Density and mean nearest-neighbour distance of crystals that contain tin

For 10 crystals that contain tin I calculated the density and mean nearest-neighbour distance with PBEsol, using VASP 6.6.1. The results are in the table below.

| crystal | structure | density (g/cm³) | mean nearest-neighbour distance (Å) |
|---|---|---|---|
| Cs2SnBrCl5 | I4mm | 3.7 | 2.7428 |
| Si6GeSn5 | Cm | 4.2 | 2.4604 |
| Li2CdSnSe4 | I-42m | 4.5 | 2.5304 |
| SiGeSn2Se8 | Imm2 | 5.4 | 2.5154 |
| SnP | WC type | 5.9 | 2.7796 |
| Zr3Sn3N8 | Imm2 | 6.6 | 2.1139 |
| Co3Sn2Se2 | R-3m | 8.5 | 2.3830 |
| Ni3Sn4 | C2/m | 8.8 | 2.5704 |
| Co3Sn2 | R-3m | 9.4 | 2.5519 |
| Ni4Cu5Sn3 | P3m1 | 9.6 | 2.5527 |

I see no clear relation between density and mean nearest-neighbour distance in this table. Density ranges from 3.7 g/cm³ for Cs2SnBrCl5 up to 9.6 g/cm³ for Ni4Cu5Sn3.